**A table of crystals that contain lithium: formation energy and mean nearest-neighbour distance**

Using LDA in SIESTA 5.4.2, we calculated the formation energy and mean nearest-neighbour distance of 13 crystals that contain lithium, and the results are collected in the table below.

```
crystal             formation energy (eV/atom)  mean nearest-neighbour distance (Å)
Li3VO4 (Pnma)                           -2.696                                 1.78
LiCuO (Cmcm)                            -1.228                                 1.83
Li2GaBiO4 (P-3m1)                       -1.748                                 1.88
Li2BrCl (Pmc2_1)                        -1.963                                 2.37
NaLi2S3 (Amm2)                          -1.043                                 2.40
NaLi3S2 (Pn-3m)                         -1.364                                 2.55
LiIr (WC type)                          -0.207                                 2.62
Li2AuAsTe4 (P-42m)                      -0.154                                 2.65
SrLi3AuSb2 (R3m)                        -0.772                                 2.75
Li5In4 (P-3m1)                          -0.378                                 2.82
Na2LiSb (P6_3mc)                        -0.501                                 2.87
LiGePb (P6_3/mmc)                       -0.086                                 2.93
LiIn7 (P-6m2)                           -0.052                                 3.11
```

For formation energy, LiIn7 sits at the upper end of the table with -0.052 eV/atom and Li3VO4 at the lower end with -2.696 eV/atom. Where the mean nearest-neighbour distance is larger, the formation energy is usually higher as well. One pair that breaks the pattern is Na2LiSb and Li2AuAsTe4. Although Na2LiSb has a larger mean nearest-neighbour distance (2.87 Å, compared with 2.65 Å for Li2AuAsTe4), its formation energy is lower (-0.501 eV/atom, compared with -0.154 eV/atom). Among the 3 crystals that contain oxygen, the mean formation energy comes to -1.891 eV/atom, whereas the other crystals average -0.652 eV/atom.